This table holds the density, maximum zone-centre phonon frequency without LO shift, minimum optical phonon frequency and mean nearest-neighbour distance of 6 crystals of space group Pm-3m. All values were computed in UPET at the PET-OMat-S level.

| crystal | density (g/cm³) | max. phonon at Γ, no LO shift (cm⁻¹) | min. optical phonon at Γ (cm⁻¹) | mean nearest-neighbour distance (Å) |
|---|---|---|---|---|
| Ti3AlC | 4.16 | 698.6 | 226 | 2.263 |
| GaAl3N4 | 4.90 | 658.1 | 215 | 2.061 |
| Mn3GaN | 7.65 | 586.4 | 148 | 2.045 |
| Cr4C3N | 6.27 | 553.0 | 19 | 2.044 |
| NiRu3Si8 | 5.48 | 364.2 | 86 | 2.398 |
| Ca3SbN | 3.68 | 309.9 | 104 | 2.638 |

Of the crystals in the table, Ti3AlC has the highest minimum optical phonon frequency, 226 cm⁻¹, and Cr4C3N the lowest, 19 cm⁻¹. The maximum zone-centre phonon frequency without LO shift and the minimum optical phonon frequency tend to go together. A higher maximum zone-centre phonon frequency without LO shift usually comes with a higher minimum optical phonon frequency. Compare Cr4C3N and Ca3SbN: the maximum zone-centre phonon frequency without LO shift is 553.0 cm⁻¹ for Cr4C3N and 309.9 cm⁻¹ for Ca3SbN, while the minimum optical phonon frequency is 19 cm⁻¹ and 104 cm⁻¹. So here the higher maximum zone-centre phonon frequency without LO shift goes with the lower minimum optical phonon frequency.